# Mean nearest-neighbour distance, electron affinity and minimum direct gap of films with (010) faces

This table reports the mean nearest-neighbour distance, electron affinity and minimum direct gap of 8 films with (010) faces, calculated with PBEsol using VASP.

| crystal | crystal structure | film | mean nearest-neighbour distance (Å) | electron affinity (eV) | minimum direct gap (eV) |
|---|---|---|---|---|---|
| TiO2(010) | Pbca | 9.2 Å | 1.85 | 5.3 | 2.60 |
| GeTe2O6(010) | P2_1/c | 13.7 Å | 1.89 | 4.3 | 2.51 |
| Zn3CdO4(010) | Cm | 5.0 Å | 1.93 | 4.6 | 1.30 |
| ScInN2(010) | Pmc2_1 | 12.2 Å | 2.07 | 4.1 | 1.66 |
| Al3SbAsP(010) | Cm | 4.1 Å | 2.38 | 3.8 | 1.85 |
| AlIn2P3(010) | Cc | 3.5 Å | 2.39 | 3.4 | 2.13 |
| BaAg2SnS4(010) | I222 | 10.7 Å | 2.49 | 4.2 | 1.17 |
| MgCd2Te3(010) | Imm2 | 6.9 Å | 2.76 | 3.8 | 1.80 |

At the upper end of the range of mean nearest-neighbour distance lies MgCd2Te3(010) with 2.76 Å, and at the lower end TiO2(010) with 1.85 Å. In most cases, a larger electron affinity goes together with a smaller mean nearest-neighbour distance. One deviation concerns BaAg2SnS4(010) and Al3SbAsP(010), where the electron affinity is larger for BaAg2SnS4(010) (4.2 eV, compared with 3.8 eV for Al3SbAsP(010)) but the mean nearest-neighbour distance of BaAg2SnS4(010) (2.49 Å) is larger than that of Al3SbAsP(010) (2.38 Å).